Below are maximum lasting d-shell moment and maximum instantaneous d-shell moment of 10 crystals of three elements. The values come from PBEsol+DMFT calculations run in w2dynamics. Before this step, each structure was relaxed with r2SCAN. The DMFT results are for the paramagnetic state at 600 K. Unlike the other columns, mean atomic mass is fixed by the formula.

```
crystal            mean atomic mass (u)  max. lasting moment of a d shell (μB)  max. instantaneous moment of a d shell (μB)
BaNiS3 (P6_3/mmc)                  58.4                                   0.03                                        1.103
LuGa5Co (P4/mmm)                   83.2                                   0.07                                        1.350
TaCuRu2 (Heusler)                 111.7                                   0.15                                        1.492
Ca2Ti2O5 (P4/mmm)                  28.4                                   0.15                                        1.321
Y5Mo2O12 (C2/m)                    43.6                                   0.34                                        1.571
IrRuO4 (Cmmm)                      59.5                                   0.36                                        1.504
CoNiSe2 (R-3m)                     68.9                                   1.01                                        1.281
VIn3O6 (R3)                        49.1                                   1.96                                        2.142
MnAlNi2 (Heusler)                  49.8                                   3.45                                        3.623
Sr2FeO3 (Immm)                     46.5                                   3.81                                        3.856
```

The table shows a tendency for maximum lasting d-shell moment to follow maximum instantaneous d-shell moment. Crystals with a larger maximum instantaneous d-shell moment mostly have a larger maximum lasting d-shell moment. TaCuRu2 and CoNiSe2 go against this tendency. TaCuRu2 has the larger maximum instantaneous d-shell moment (1.492 μB against 1.281 μB), yet its maximum lasting d-shell moment is smaller: 0.15 μB against 1.01 μB. Sr2FeO3 has the largest maximum instantaneous d-shell moment, 3.856 μB. BaNiS3 has the smallest, 1.103 μB.